This table collects the density, lattice parameter a and band gap of 8 crystals of space group I-4m2 that contain arsenic. The values come from WC calculations carried out in SIESTA. Mean atomic masses are taken from the formulas, not from the calculations.

| crystal | mean atomic mass (u) | density (g/cm³) | a (Å) | band gap (eV) |
|---|---|---|---|---|
| Al5AsP4 | 33.4 | 2.617 | 3.9137 | 1.4 |
| In2AgAsSe2 | 95.1 | 5.582 | 4.2917 | 0.0 |
| In3SbAs2 | 102.7 | 5.565 | 4.4333 | 0.0 |
| Al2AgAsSe2 | 65.8 | 4.508 | 3.9948 | 0.9 |
| Sc2AgAsSe2 | 71.8 | 4.406 | 4.3447 | 1.0 |
| Ga5AsP4 | 54.7 | 4.332 | 3.9016 | 1.4 |
| AlGa2As3 | 65.2 | 4.677 | 4.0332 | 0.8 |
| In5AsP4 | 77.3 | 4.873 | 4.2117 | 0.4 |

The largest lattice parameter a in the table belongs to In3SbAs2 (4.4333 Å), the smallest to Ga5AsP4 (3.9016 Å). Crystals with a larger lattice parameter a tend to have a higher mean atomic mass as well. Al5AsP4 and Ga5AsP4 depart from this. Al5AsP4 has the larger lattice parameter a (3.9137 Å against 3.9016 Å), yet its mean atomic mass is lower (33.4 u against 54.7 u). Averaged over the 3 crystals that contain indium, the lattice parameter a is 4.3122 Å. The remaining crystals average 4.0376 Å. Whether each of these crystals can be synthesised is not established by such calculations. Some of them exist only on paper.